## Lattice parameter b and minimum direct gap of crystals of space group P2 that contain oxygen

The following table gives calculated values of lattice parameter b and minimum direct gap for 14 crystals of space group P2 that contain oxygen. All values were obtained with r2SCAN in VASP 6.6.1.

| crystal | b (Å) | minimum direct gap (eV) |
|---|---|---|
| ZnCdW2O8 | 5.854 | 3.4 |
| HfSiGeO6 | 6.090 | 5.2 |
| HfSi2SnO8 | 5.337 | 4.3 |
| HfTiSi2O8 | 5.249 | 3.2 |
| LaYTaNbO8 | 5.582 | 4.2 |
| WSiGeO6 | 6.426 | 1.5 |
| HfSn3O8 | 5.735 | 3.1 |
| Y2TaNbO8 | 5.447 | 4.3 |
| Sc2TaNbO8 | 5.699 | 4.2 |
| La2TaNbO8 | 5.710 | 4.2 |
| LuYTa2O8 | 5.445 | 4.9 |
| Hf3SnO8 | 5.719 | 4.5 |
| LuTa2AlO8 | 5.631 | 4.4 |
| ZrSiGeO6 | 6.123 | 5.3 |

No clear relation between the minimum direct gap and the lattice parameter b is evident in this table.